**Computed Fermi velocities, crystals of space group P-3m1**

For 18 crystals of space group P-3m1, the table shows Fermi velocities. These are results of PBEsol calculations run in FLEUR. The structures had been relaxed beforehand with PBE. The mean atomic mass comes from the formula, not from the calculations.

```
crystal  mean atomic mass (u)  mean Fermi velocity (×10⁵ m/s)
TaSn                      150                            3.66
NbBiTe2                   139                            3.49
CoPtTe2                   127                            4.03
CuAuSn2                   124                           10.99
YNbTe2                    109                            2.94
NiAgSb2                   103                            7.09
ZnPtGe2                   101                            7.51
ZnGa2Pt                   100                            8.27
NbMnSb2                    98                            2.89
LiAgSn2                    88                            9.32
CoPd                       83                            3.72
NiPd                       83                            1.97
LiCuSn2                    77                            9.21
WMoN2                      77                            7.27
HfMoN2                     76                            3.78
TaAlN2                     59                            5.16
VMoN2                      44                            4.87
TiCrS2                     41                            2.94
```

The lowest Fermi velocity is that of NiPd, 1.97 ×10⁵ m/s. The highest is that of CuAuSn2, 10.99 ×10⁵ m/s. The Fermi velocity and the mean atomic mass show no obvious connection here. The 4 crystals that contain tin have a mean Fermi velocity of 8.29 ×10⁵ m/s. The others average 4.71 ×10⁵ m/s.